### Crystals of three elements: formation energy, density and mean nearest-neighbour distance

The table lists the formation energy, density and mean nearest-neighbour distance of 13 crystals of three elements, calculated with PBEsol in the unnamed code. Unlike the other columns, the mean atomic mass needs no calculation beyond the formula.

\begin{tabular}{lrrrrr}
\hline
crystal & structure & formation energy (eV/atom) & density (g/cm³) & mean nearest-neighbour distance (Å) & mean atomic mass (u) \\
\hline
NbSi5C6 & P3m1 & -0.115 & 3.87 & 1.906 & 25 \\
GeSiC2 & P3m1 & 0.064 & 4.66 & 1.909 & 31 \\
TiGeO4 & Pmmm & -2.423 & 5.15 & 1.911 & 31 \\
Si2GeC & P3m1 & 0.320 & 3.88 & 2.057 & 35 \\
GaAuS2 & I-42d & -0.382 & 6.62 & 2.342 & 83 \\
CoPdGe2 & P2\_1/c & -0.412 & 9.11 & 2.365 & 78 \\
SiGeSn & C2/m & 0.071 & 4.81 & 2.466 & 73 \\
LuTaS2 & P-6m2 & -1.063 & 8.63 & 2.513 & 105 \\
CdPt2Se3 & P-3m1 & -0.422 & 10.00 & 2.520 & 123 \\
Al2AgAu & P-1 & -0.261 & 8.94 & 2.617 & 90 \\
Hg6Se5S & P3m1 & -0.198 & 7.98 & 2.626 & 136 \\
HgPb3S4 & P-43m & -0.246 & 6.10 & 2.668 & 119 \\
Zr4HfSe10 & R-3m & -1.090 & 6.98 & 2.668 & 89 \\
\hline
\end{tabular}

Nearly equal mean nearest-neighbour distance does not mean nearly equal mean atomic mass. For Al2AgAu and Hg6Se5S the mean nearest-neighbour distance is 2.617 Å and 2.626 Å, the mean atomic mass 90 u and 136 u. The tendency is clear but not strict: a larger mean nearest-neighbour distance usually means a higher mean atomic mass. The tendency fails for Zr4HfSe10 and CdPt2Se3. Although Zr4HfSe10 has the larger mean nearest-neighbour distance (2.668 Å against 2.520 Å), its mean atomic mass is lower (89 u against 123 u).